## Crystals of space group Fddd: calculated lattice parameter a and effective electron mass

The lattice parameter a and effective electron mass of 6 crystals of space group Fddd were calculated with PBE+D3(BJ) in VASP, and the results are collected in the following table. Only the mean atomic mass does not stem from the calculations, since the formula already determines it.

| crystal | a (Å) | electron mass (mₑ) | mean atomic mass (u) |
|---|---|---|---|
| Au2SO4 | 4.9924 | 0.800 | 70 |
| CuTeBr | 4.9925 | 0.389 | 90 |
| Ag2SO4 | 5.5635 | 0.462 | 45 |
| Na2SO4 | 5.8557 | 0.525 | 20 |
| Hg2GeO4 | 6.6674 | 0.450 | 77 |
| LiAuO | 7.5994 | 0.110 | 73 |

Broadly speaking, the crystals with a higher mean atomic mass are those with a smaller effective electron mass, though the link is a tendency rather than a rule. One exception is Au2SO4 compared with Ag2SO4. Its mean atomic mass of 70 u exceeds the 45 u of Ag2SO4, while its effective electron mass of 0.800 mₑ is larger than the 0.462 mₑ of Ag2SO4. Among the crystals, 3 contain sulfur. Their mean effective electron mass is 0.596 mₑ, against 0.316 mₑ for the others. Of all the crystals in the table, Au2SO4 has the largest effective electron mass, 0.800 mₑ, and LiAuO the smallest, 0.110 mₑ.